# Densities of states near the Fermi level of crystals of space group C2/m

The densities of states near the Fermi level shown for the following 10 crystals of space group C2/m were obtained by calculation, with PBE as the method and CP2K as the code. Structural relaxation was done beforehand, with PBEsol. The mean atomic mass is not a result of the calculations. It follows directly from the formula.

| crystal | mean atomic mass (u) | DOS within 0.2 eV of the Fermi level (states/eV per atom) |
|---|---|---|
| W6Mo | 171.28 | 0.47 |
| Li2Au5 | 142.68 | 0.28 |
| Ta2Co3IrRu2 | 116.63 | 0.96 |
| NiCu2Pt | 95.22 | 0.62 |
| CaLaPd4Ge4 | 89.52 | 0.53 |
| Ta2Nb2Mo2C3 | 86.18 | 0.37 |
| Ni3Pd | 70.62 | 1.49 |
| Na6ZnSn2 | 48.97 | 0.12 |
| Al2Ni | 37.55 | 0.34 |
| Al5Ga | 34.11 | 0.40 |

The highest density of states near the Fermi level in the table belongs to Ni3Pd, at 1.49 states/eV per atom, and the lowest to Na6ZnSn2, at 0.12 states/eV per atom. No clear trend links the density of states near the Fermi level to the mean atomic mass in the data shown. Of the crystals listed, 3 contain nickel. Their mean density of states near the Fermi level is 0.82 states/eV per atom, compared with 0.45 states/eV per atom for the others.